The table below lists the distance to the site's neighbours and substitution energy of 6 titanium-doped crystals, all calculated with PBE in CP2K 2026.2.

```json
[
  {"crystal": "TaNbO5", "crystal structure": "Pm", "defect": "Ti-doped, cell of 28 atoms", "mean distance to neighbours (Å)": 2.003, "substitution energy (eV)": 1.0},
  {"crystal": "NaYF4", "crystal structure": "R-3m", "defect": "Ti-doped, cell of 24 atoms", "mean distance to neighbours (Å)": 2.180, "substitution energy (eV)": 3.8},
  {"crystal": "ZrPtGe", "crystal structure": "half-Heusler", "defect": "Ti-doped, cell of 24 atoms", "mean distance to neighbours (Å)": 2.616, "substitution energy (eV)": 0.6},
  {"crystal": "TaWSi4", "crystal structure": "C2/m", "defect": "Ti-doped, cell of 36 atoms", "mean distance to neighbours (Å)": 2.659, "substitution energy (eV)": -0.1},
  {"crystal": "ZrHfSi2S2", "crystal structure": "P4mm", "defect": "Ti-doped, cell of 24 atoms", "mean distance to neighbours (Å)": 2.698, "substitution energy (eV)": 0.9},
  {"crystal": "TaTe4", "crystal structure": "Cccm", "defect": "Ti-doped, cell of 30 atoms", "mean distance to neighbours (Å)": 2.896, "substitution energy (eV)": -1.1}
]
```

Ti-doped NaYF4 stands out with the highest substitution energy in the table (3.8 eV), and Ti-doped TaTe4 has the lowest substitution energy (-1.1 eV). Crystals with a larger distance to the site's neighbours mostly have a lower substitution energy, though the trend is not strict.

Compare Ti-doped NaYF4 with Ti-doped TaNbO5: the distance to the site's neighbours is larger for Ti-doped NaYF4 (2.180 Å against 2.003 Å), while the substitution energy is higher (3.8 eV against 1.0 eV). The mean substitution energy is -0.1 eV among the 3 crystals that contain tantalum and 1.8 eV among the rest.